For 17 point defects in crystals that contain indium we calculated the defect formation energy, maximum shift of a host atom and outward shift of the neighbours with SevenNet-l3i5, using SevenNet 0.13.0. The results are collected in the table below.

| crystal | crystal structure | defect | defect formation energy (eV) | max. shift of a host atom (Å) | mean outward shift of neighbours (Å) |
|---|---|---|---|---|---|
| Y2InN3 | I4/mmm | N vacancy (next to 4 In and 2 Y), cell of 29 atoms | 0.37 | 0.164 | -0.010 |
| Al2In2Te3Se3 | – | Te-on-Se antisite (next to 1 Al and 2 In), sheet, cell of 20 atoms | 0.64 | 0.076 | 0.066 |
| AlGaInN3 | P3m1 | Ga vacancy (site 2 of 2), cell of 35 atoms | 7.20 | 0.324 | 0.245 |
| AlInAs2 | R3m | Al vacancy (site 1 of 2), cell of 31 atoms | 2.19 | 0.398 | -0.215 |
| YScInN3 | P3m1 | Y vacancy, cell of 23 atoms | 6.89 | 0.141 | 0.117 |
| Al5InSb3As3 | P3m1 | Al-on-Sb antisite (site 3 of 3), cell of 36 atoms | 1.72 | 0.066 | -0.037 |
| In2CN | R-3m | N vacancy, cell of 27 atoms | -1.87 | 0.140 | 0.138 |
| Sc4InN5 | R-3m | N vacancy (site 3 of 3), cell of 29 atoms | 3.44 | 0.129 | 0.129 |
| LiInO | P4/mmm | In vacancy, cell of 23 atoms | 1.35 | 0.672 | 0.237 |
| In4As2PN | Cm | N vacancy, cell of 31 atoms | 0.16 | 0.528 | -0.088 |
| ScInN2 | R-3m | In vacancy, cell of 27 atoms | 1.86 | 0.150 | 0.150 |
| Sc3In2N5 | C2/m | N vacancy (next to 4 In and 2 Sc), cell of 29 atoms | 1.45 | 0.132 | -0.029 |
| Al2GaInO6 | Cm | O vacancy (next to 1 Al and 2 Ga), cell of 29 atoms | 4.49 | 0.249 | -0.069 |
| Sc2AlInN4 | Cm | Al-on-Sc antisite (site 1 of 2), cell of 32 atoms | 1.92 | 0.307 | -0.116 |
| ScAlIn3N5 | R3m | N vacancy (site 1 of 5), cell of 29 atoms | 3.98 | 0.124 | 0.079 |
| AlGaIn2O6 | R3 | Al vacancy, cell of 39 atoms | 11.10 | 0.201 | 0.186 |
| AlGa2InO6 | Cm | O vacancy (next to 1 Al and 2 Ga), cell of 29 atoms | 5.07 | 0.836 | -0.026 |

The maximum shift of a host atom spans a range from 0.066 Å for the Al-on-Sb antisite in Al5InSb3As3 up to 0.836 Å for the O vacancy in AlGa2InO6. In this table, maximum shift of a host atom and defect formation energy show no clear relation to each other. Compare the Y vacancy in YScInN3 (maximum shift of a host atom 0.141 Å) with the N vacancy in In2CN (maximum shift of a host atom 0.140 Å). The maximum shift of a host atom is nearly the same, yet the defect formation energy is 6.89 eV in one case and -1.87 eV in the other.

The pure elements serve as the source and sink for exchanged atoms, and all defects are neutral.